## Crystals that contain nitrogen: volume per atom and density

For 11 crystals that contain nitrogen, the volume per atom and density were calculated with r2SCAN, using VASP. The results are collected in the table that follows. The column for mean atomic mass stands apart from the others, since it is obtained from the formula alone.

```
crystal     structure  volume per atom (Å³)  density (g/cm³)  mean atomic mass (u)
Ga2SbN          P-4m2                 18.90             6.05                  68.8
Al2Ga2SbN3         Cm                 16.75             4.43                  44.6
Hf5B4N           R-3m                 13.44            11.74                  95.0
Al3In5N8           P1                 13.42             5.93                  47.9
Ta3NbN4          P3m1                 13.03            11.02                  86.5
Zn3MoN4        Pmn2_1                 12.14             5.95                  43.5
ZrSi3Ge2N8         Pm                 12.05             4.26                  30.9
ZrMoN2       P6_3/mmc                 11.02             8.11                  53.8
TiNbRuN3         P3m1                 10.14             7.75                  47.3
ScAl2GaN4      P4/mmm                  9.47             4.92                  28.1
Si2GeN4           R3m                  8.79             4.99                  26.4
```

The largest volume per atom in the table belongs to Ga2SbN (18.90 Å³), the smallest to Si2GeN4 (8.79 Å³). Crystals with a larger volume per atom tend, on the whole, to have a higher mean atomic mass as well. The trend fails for Al2Ga2SbN3 against Ta3NbN4: Al2Ga2SbN3 leads in volume per atom (16.75 Å³ against 13.03 Å³), but its mean atomic mass is lower (44.6 u against 86.5 u). Those 3 crystals that contain gallium average 15.04 Å³ in volume per atom, while the remaining ones average 11.75 Å³. Although their volumes per atom are almost equal (13.44 Å³ for Hf5B4N, 13.42 Å³ for Al3In5N8), the two differ markedly in mean atomic mass, at 95.0 u and 47.9 u. Whether all of these crystals can be prepared is not something these calculations can settle, and several of them have so far existed only in theory.